Values of formation energy, maximum zone-centre phonon frequency without LO shift and mean nearest-neighbour distance for crystals of space group P4mm

For 14 crystals of space group P4mm, the table gives the formation energy, maximum zone-centre phonon frequency without LO shift and mean nearest-neighbour distance, all calculated in UPET at the PET-OMat-S level.

| crystal | formation energy (eV/atom) | max. phonon at Γ, no LO shift (cm⁻¹) | mean nearest-neighbour distance (Å) |
|---|---|---|---|
| In2Ag2IBr2Cl | -0.5761 | 139 | 2.896 |
| Ba2Pd4Sb3P | -0.7051 | 260 | 2.807 |
| Cd3Pb3Se4S2 | -0.4849 | 236 | 2.806 |
| KIn2AsC | 0.4276 | 324 | 2.551 |
| Al3CoPtRu | -0.7686 | 380 | 2.550 |
| TiVMnCu | -0.1219 | 316 | 2.526 |
| Al3CoNiPt | -0.7241 | 344 | 2.522 |
| MnFe2Co5Pt2 | -0.0432 | 283 | 2.471 |
| ScAlInN3 | -0.8183 | 746 | 2.147 |
| Hf2CrMoN4 | -1.0836 | 588 | 2.136 |
| Sr2VGaN4 | -0.7769 | 867 | 2.056 |
| Mg2Co3Ni3C2 | -0.1296 | 698 | 2.040 |
| V2CrWN2 | -0.6653 | 626 | 2.030 |
| MgNbOs2C4 | 0.5022 | 1186 | 1.755 |

On the whole, a higher maximum zone-centre phonon frequency without LO shift goes along with a smaller mean nearest-neighbour distance in this table. Al3CoPtRu doesn't follow this tendency: its maximum zone-centre phonon frequency without LO shift is higher than that of MnFe2Co5Pt2 (380 cm⁻¹ against 283 cm⁻¹), yet its mean nearest-neighbour distance is larger (2.550 Å against 2.471 Å). The same happens with ScAlInN3 and V2CrWN2: ScAlInN3 has the higher maximum zone-centre phonon frequency without LO shift, 746 cm⁻¹ versus 626 cm⁻¹, while its mean nearest-neighbour distance is larger, 2.147 Å versus 2.030 Å. At 1186 cm⁻¹, the maximum zone-centre phonon frequency without LO shift of MgNbOs2C4 is the highest maximum zone-centre phonon frequency without LO shift here. The lowest maximum zone-centre phonon frequency without LO shift is that of In2Ag2IBr2Cl, at 139 cm⁻¹. The mean maximum zone-centre phonon frequency without LO shift is 736 cm⁻¹ across the 3 crystals that contain carbon, compared with 435 cm⁻¹ across the others. Calculations like these don't show whether all of these crystals can actually be made, and some of them exist only on paper.